Here are the density and volume per atom I calculated for 8 crystals that contain phosphorus, using MACE-MPA-0 as implemented in MACE. The column with the mean atomic mass needs no calculation, as it is fixed by the formula. Whether all of these crystals can be made is not something these calculations can tell, and some of them exist only on paper so far.

```
crystal      structure  density (g/cm³)  mean atomic mass (u)  volume per atom (Å³)
Ni6As2P            P-6            8.068                  59.2                12.188
Al2B3P3N2           Cm            2.789                  20.7                12.344
Ga6SbAs3PN          Cm            5.139                  67.5                21.805
Al3InP4          P-43m            3.002                  40.0                22.104
Al7As6P            R3m            3.457                  47.8                22.967
Ga4InAs2P3         R3m            4.574                  63.6                23.104
AlGaIn2P4           Cm            3.939                  56.3                23.724
Ga3Sb3As4P2         Cm            5.225                  78.0                24.790
```

Of all the crystals in the table, Ni6As2P has the highest density, at 8.068 g/cm³, while Al2B3P3N2 has the lowest, at 2.789 g/cm³. The density follows the mean atomic mass fairly well, in the sense that crystals whose mean atomic mass is higher mostly have a higher density too. An example that does not follow the pattern is Ga6SbAs3PN, whose mean atomic mass of 67.5 u exceeds the 59.2 u of Ni6As2P, while the density of Ga6SbAs3PN (5.139 g/cm³) is lower than that of Ni6As2P (8.068 g/cm³). Ga6SbAs3PN is the less dense of the two even though its atoms are heavier, because they take up more room, 21.805 Å³ per atom against 12.188 Å³ for Ni6As2P. Since density is the mean atomic mass divided by the volume per atom, this accounts for it entirely. Averaged over the 4 crystals that contain aluminium, the density is 3.297 g/cm³, compared with 5.752 g/cm³ for the rest.